**Calculated longitudinal speed of sound and elastic constant C44 of crystals of space group P4/mmm**

The following table gathers calculated longitudinal speed of sound and elastic constant C44 for 9 crystals of space group P4/mmm. The calculations were performed in UPET at the PET-OMat-S level.

| crystal | longitudinal speed of sound (km/s) | C44 (GPa) |
|---|---|---|
| Cr5AlSi4 | 5.7 | 34 |
| CoNi2RuSi8 | 6.6 | 64 |
| Mn2ZnCd | 4.2 | 70 |
| TiRh2W | 5.3 | 79 |
| Fe5Pd4Pt | 4.8 | 99 |
| Zr2HfTiN4 | 7.1 | 106 |
| AlGa4Co5 | 5.6 | 109 |
| Fe5Co3Ni2 | 5.4 | 114 |
| FePt | 5.3 | 191 |

Within this table, the longitudinal speed of sound and the elastic constant C44 show no clear relation to one another. Of the crystals in the table, Zr2HfTiN4 has the highest longitudinal speed of sound, at 7.1 km/s, and Mn2ZnCd the lowest, at 4.2 km/s.